The table below lists the effective electron mass and volume per atom of 7 crystals that contain selenium, calculated with r2SCAN+D3(BJ) in the unnamed plane-wave code.

| crystal | electron mass (mₑ) | volume per atom (Å³) |
|---|---|---|
| ThSe3 (P2_1/m) | 0.44 | 29.101 |
| ZnCd3Te3Se (R3m) | 0.10 | 31.264 |
| ScInSe3 (P3m1) | 0.71 | 27.699 |
| CdSe (zinc blende) | 0.10 | 28.377 |
| GaIn3Se2S2 (Pm) | 0.17 | 26.673 |
| GaInTeSe (P-6m2) | 0.12 | 30.075 |
| H4SeCN2 (P2_12_12) | 1.23 | 11.687 |

In most cases, the crystal with the larger effective electron mass has the smaller volume per atom. Against the tendency, the volume per atom of GaInTeSe is larger than that of CdSe (30.075 Å³ against 28.377 Å³), even though GaInTeSe has the larger effective electron mass (0.12 mₑ against 0.10 mₑ).